**Point defects in crystals that contain aluminium: calculated outward shift of the neighbours, maximum shift of a host atom and defect formation energy**

Calculated with PET-OMat-S+D3(BJ) in UPET 0.3.1, the outward shift of the neighbours, maximum shift of a host atom and defect formation energy of 7 point defects in crystals that contain aluminium are collected in the table below.

| crystal | crystal structure | defect | mean outward shift of neighbours (Å) | max. shift of a host atom (Å) | defect formation energy (eV) |
|---|---|---|---|---|---|
| Sc3AlN4 | P-43m | Al-on-Sc antisite, cell of 32 atoms | -0.1 | 0.14 | 0.75 |
| AlBPN | P-6m2 | B-on-Al antisite, cell of 48 atoms | -0.3 | 0.28 | 1.17 |
| AlInSbP | R3m | P vacancy, cell of 27 atoms | -0.3 | 0.54 | 2.54 |
| Al2AsP | P-4m2 | P-on-Al antisite, cell of 32 atoms | 0.0 | 0.06 | 2.67 |
| Al2GaAs3 | P3m1 | Al vacancy (site 1 of 2), +1% biaxial strain in the (0001) plane, cell of 53 atoms | -0.3 | 0.43 | 3.67 |
| GaAlN2 | P3m1 | N vacancy (next to 3 Al and 1 Ga), cell of 31 atoms | 0.0 | 0.15 | 4.42 |
| AlInCdO4 | R3m | Al vacancy, cell of 27 atoms | 0.2 | 0.22 | 11.63 |

Where maximum shift of a host atom is larger, outward shift of the neighbours is usually smaller. Against the tendency, the Al vacancy in AlInCdO4 shows a larger maximum shift of a host atom than the Al-on-Sc antisite in Sc3AlN4 (0.22 Å vs. 0.14 Å), while its outward shift of the neighbours is larger (0.2 Å vs. -0.1 Å). The largest maximum shift of a host atom in the table belongs to the P vacancy in AlInSbP (0.54 Å), the smallest to the P-on-Al antisite in Al2AsP (0.06 Å).

Energies are for neutral defects, with the pure elements as the source and sink of atoms.